The table below collects the net spin moment per atom and band gap of 9 sheets that contain chromium, all of which were calculated at the PBE level with VASP. Before these calculations, all structures were relaxed using PBEsol.

| crystal | net moment per atom (μB) | band gap (eV) |
|---|---|---|
| CrNiS2Br2 | 0.46 | 0.000 |
| CrFeBr4 | 1.22 | 0.000 |
| CrTe2 | 0.79 | 0.000 |
| Cr2GeSnTe6 | 0.60 | 0.175 |
| CrGeTe3 | 0.60 | 0.197 |
| CrBrO | 1.00 | 0.585 |
| CrPS4 | 0.50 | 0.706 |
| CrClO | 1.00 | 0.783 |
| CrCl3 | 0.75 | 1.894 |

No consistent connection between the band gap and the net spin moment per atom emerges from these data. For the 3 crystals that contain tellurium, the mean band gap comes to 0.124 eV, and for the remaining crystals to 0.661 eV.